This table covers density of states near the Fermi level and maximum atomic spin moment for 17 crystals of two elements. The numbers come from calculations. They were run in FLEUR MaX-R8.1 with PBEsol. The crystal structures were relaxed beforehand with PBE. The atomic mass column needs no calculation. The formula fixes it.

\begin{tabular}{lrrrr}
\hline
crystal & structure & DOS within 0.2 eV of the Fermi level (states/eV per atom) & mean atomic mass (u) & max. spin moment of an atom (μB) \\
\hline
MnAu2 & I4/mmm & 0.33 & 149.63 & 3.90 \\
Cr3Se4 & C2/m & 0.34 & 67.41 & 3.23 \\
CrF2 & P4\_2/mnm & 0.52 & 30.00 & 3.29 \\
CrAs & NiAs type & 0.62 & 63.46 & 2.45 \\
MnTe & rock salt & 0.64 & 91.27 & 4.24 \\
FeCo2 & I4/mmm & 0.80 & 57.90 & 2.59 \\
AlCo & Pmm2 & 0.80 & 42.96 & 1.27 \\
FeCo & Amm2 & 0.89 & 57.39 & 2.72 \\
Fe3Sn & Fm-3m & 0.89 & 71.56 & 2.62 \\
Fe2P & P4/nmm & 0.98 & 47.55 & 1.72 \\
Fe4Ni & R-3m & 1.05 & 56.41 & 2.64 \\
LaNi5 & P6/mmm & 1.06 & 72.06 & 0.33 \\
FePb & P2\_13 & 1.14 & 131.52 & 2.58 \\
CoPd & R-3m & 1.16 & 82.68 & 1.96 \\
ScCo2 & cubic Laves & 1.22 & 54.27 & 1.07 \\
Ni3Pd2 & C2/m & 1.66 & 77.78 & 0.81 \\
Ni3Pd2 & R-3m & 1.71 & 77.78 & 0.82 \\
\hline
\end{tabular}

Among these crystals, Ni3Pd2 (R-3m) has the highest density of states near the Fermi level. MnAu2 has the lowest one. Compare the density of states near the Fermi level with the maximum atomic spin moment. Crystals with a higher density of states near the Fermi level mostly have a smaller maximum atomic spin moment. This is a tendency, not a rule. An exception is FeCo compared with CrAs. Its density of states near the Fermi level is higher: 0.89 states/eV per atom versus 0.62 states/eV per atom. Its maximum atomic spin moment is larger: 2.72 μB versus 2.45 μB. The same kind of exception appears with Fe4Ni and AlCo. Fe4Ni has the higher density of states near the Fermi level of the two. It has 1.05 states/eV per atom, and AlCo has 0.80 states/eV per atom. The maximum atomic spin moment of Fe4Ni is nonetheless larger. Fe4Ni has 2.64 μB, and AlCo has 1.27 μB. Consider the crystals that contain palladium. There are 3 of them. On average their density of states near the Fermi level is 1.51 states/eV per atom, against 0.81 states/eV per atom for the others.